Band gap, layer spacing and interlayer binding energy for a set of sheets that contain gallium

The following table presents calculated values of the band gap, layer spacing and interlayer binding energy for 8 sheets that contain gallium. The calculations were performed in GPAW 26.7.0 with r2SCAN+D3(BJ).

```
crystal,form,band gap (eV),layer spacing (Å),binding energy of the two layers (J/m²)
GaSb,"parallel, Sb over Ga",0.000,9.33,0.41
GaInTe2,"turned 180°, Te over In",1.185,8.76,0.24
Ga2TeSe,"parallel, Te over Se",1.387,8.96,0.15
GaInTeSe,"parallel, Te over In",1.459,8.48,0.24
GaInSe2,"turned 180°, Se over a hollow",1.504,8.29,0.25
GaInSeS,"parallel, Se over S",1.786,8.79,0.16
GaSe,"parallel, Se over Se",2.265,8.72,0.16
GaS,"parallel, S over Ga",2.420,7.79,0.25
```

The largest layer spacing in the table belongs to GaSb, at 9.33 Å, while the smallest is that of GaS, at 7.79 Å. As a general tendency, rather than a rule, the crystals with a larger band gap are those with a smaller layer spacing. The tendency does not hold for GaInSeS and GaInTeSe. The band gap is 1.786 eV for GaInSeS and 1.459 eV for GaInTeSe, but the layer spacing of GaInSeS, 8.79 Å, is larger than the 8.48 Å of GaInTeSe. A further exception is found for GaSe and GaInSe2. Although GaSe has the larger band gap (2.265 eV against 1.504 eV), its layer spacing of 8.72 Å is larger than that of GaInSe2, which is 8.29 Å.